Formation energy and volume per atom of crystals of two elements

Calculations with rSCAN in VASP were carried out for 7 crystals of two elements, and the resulting formation energy and volume per atom are collected in the table.

```
crystal,formation energy (eV/atom),volume per atom (Å³)
Si3N4 (P6_3/m),-1.34,10.347
InPt3 (Cu3Au type),-0.43,16.219
ThSn3 (Cu3Au type),-0.42,26.648
TaRu (CsCl type),-0.30,15.718
VRh (CsCl type),-0.29,13.935
Rh3W (P6_3/mmc),-0.27,14.004
Cu3Rh (Cmmm),0.03,12.192
```

No consistent tendency linking volume per atom to formation energy can be made out from these data. The largest volume per atom in the table is found for ThSn3 (26.648 Å³), and the smallest volume per atom for Si3N4 (10.347 Å³).